## Refractive index, effective electron mass and c-axis lattice thermal conductivity at 300 K computed for a set of crystals of space group P-31m that contain oxygen

The refractive index, effective electron mass and c-axis lattice thermal conductivity at 300 K given here for 6 crystals of space group P-31m that contain oxygen are results of PBEsol calculations run in VASP.

| crystal | long-wavelength refractive index | electron mass (mₑ) | c-axis lattice thermal conductivity at 300 K (W/(m K)) |
|---|---|---|---|
| CaSb2O6 | 1.900 | 0.39 | 5.0 |
| CdSb2O6 | 2.064 | 0.23 | 4.9 |
| SrSb2O6 | 1.865 | 0.40 | 4.3 |
| BaSb2O6 | 1.867 | 0.42 | 3.7 |
| SrBi2O6 | 2.114 | 0.37 | 3.2 |
| PbAs2O6 | 2.134 | 0.35 | 2.8 |

- Of all entries, PbAs2O6 has the highest refractive index (2.134) and SrSb2O6 the lowest refractive index (1.865).
- The effective electron mass tends to fall as the refractive index rises across the table.
- The tendency does not hold for BaSb2O6 and SrSb2O6. Although BaSb2O6 has a higher refractive index, 1.867 against 1.865, its effective electron mass of 0.42 mₑ is larger than the 0.40 mₑ of SrSb2O6.
- The refractive index along CaSb2O6 1.900, SrSb2O6 1.865, BaSb2O6 1.867 shows no steady trend down the group.